### Gap between filled and empty levels and maximum atomic spin moment for a set of point defects in crystals that contain gallium

We used VASP 6.6.1 with PBEsol0 to calculate the gap between filled and empty levels and maximum atomic spin moment of 6 point defects in crystals that contain gallium. The table shows the values. Structural relaxation had been done with PBEsol before these calculations.

| crystal | crystal structure | defect | gap between filled and empty levels (eV) | max. spin moment of an atom (μB) |
|---|---|---|---|---|
| GaAlP2 | P3m1 | P vacancy (site 6 of 6), cell of 35 atoms | 0.00 | 0.1 |
| Ga3In2As3P2 | Cm | Ga vacancy (next to 2 As and 2 P), cell of 29 atoms | 0.56 | 0.2 |
| Al2GaN3 | P3m1 | Cd-doped, cell of 24 atoms | 0.00 | 0.2 |
| Ga2TeS2 | I4_1md | 25% Zn | 0.00 | 0.4 |
| Al3GaAs2P2 | Cm | Ti-doped, cell of 32 atoms | 2.36 | 0.8 |
| Ga3InN4 | P3m1 | Fe-doped, cell of 32 atoms | 2.51 | 4.0 |

In general, a larger gap between filled and empty levels goes with a larger maximum atomic spin moment, with some exceptions. For the Ga vacancy in Ga3In2As3P2 and Ga2TeS2 with 25% Zn the order is not as expected. The Ga vacancy in Ga3In2As3P2 has a larger gap between filled and empty levels (0.56 eV against 0.00 eV) and a smaller maximum atomic spin moment (0.2 μB against 0.4 μB).